A table of crystals of space group I-4m2 with their minimum optical phonon frequency, density and maximum zone-centre phonon frequency without LO shift

For 10 crystals of space group I-4m2, the minimum optical phonon frequency, density and maximum zone-centre phonon frequency without LO shift were calculated with PET-OMat-S, using UPET 0.3.1, and are collected in the table that follows.

```json
[
  {"crystal": "Al2InN3", "min. optical phonon at Γ (cm⁻¹)": 157.42, "density (g/cm³)": 4.8, "max. phonon at Γ, no LO shift (cm⁻¹)": 702},
  {"crystal": "GeP2Te4", "min. optical phonon at Γ (cm⁻¹)": -150.59, "density (g/cm³)": 5.7, "max. phonon at Γ, no LO shift (cm⁻¹)": 162},
  {"crystal": "In2BAsP2", "min. optical phonon at Γ (cm⁻¹)": 32.40, "density (g/cm³)": 4.8, "max. phonon at Γ, no LO shift (cm⁻¹)": 569},
  {"crystal": "Si2Ge", "min. optical phonon at Γ (cm⁻¹)": 102.65, "density (g/cm³)": 3.3, "max. phonon at Γ, no LO shift (cm⁻¹)": 472},
  {"crystal": "HfNiRuSi2", "min. optical phonon at Γ (cm⁻¹)": 102.11, "density (g/cm³)": 9.0, "max. phonon at Γ, no LO shift (cm⁻¹)": 515},
  {"crystal": "GeSn", "min. optical phonon at Γ (cm⁻¹)": 60.54, "density (g/cm³)": 6.7, "max. phonon at Γ, no LO shift (cm⁻¹)": 135},
  {"crystal": "Li2CoCuO4", "min. optical phonon at Γ (cm⁻¹)": 172.04, "density (g/cm³)": 4.8, "max. phonon at Γ, no LO shift (cm⁻¹)": 540},
  {"crystal": "Si2PbC3", "min. optical phonon at Γ (cm⁻¹)": 136.94, "density (g/cm³)": 6.5, "max. phonon at Γ, no LO shift (cm⁻¹)": 733},
  {"crystal": "Hg3SeS2", "min. optical phonon at Γ (cm⁻¹)": 23.66, "density (g/cm³)": 7.3, "max. phonon at Γ, no LO shift (cm⁻¹)": 237},
  {"crystal": "GaGeSbSe4", "min. optical phonon at Γ (cm⁻¹)": -129.27, "density (g/cm³)": 5.4, "max. phonon at Γ, no LO shift (cm⁻¹)": 217}
]
```

A higher minimum optical phonon frequency is generally accompanied by a higher maximum zone-centre phonon frequency without LO shift in this table. One exception is Si2Ge. Its minimum optical phonon frequency of 102.65 cm⁻¹ exceeds the 32.40 cm⁻¹ of In2BAsP2, while its maximum zone-centre phonon frequency without LO shift, at 472 cm⁻¹, is lower than that of In2BAsP2, at 569 cm⁻¹. If we separate the 4 crystals that contain germanium from the rest, we find a mean minimum optical phonon frequency of -29.17 cm⁻¹ for them and of 104.09 cm⁻¹ for the others. Among these crystals, Li2CoCuO4 has the highest minimum optical phonon frequency and GeP2Te4 the lowest.

The negative entries in the table are to be read as imaginary frequencies. A structure that shows such a frequency is not stable in the form considered. It should be borne in mind that calculations of this kind do not show whether all of these crystals can be made. Some of them exist only on paper.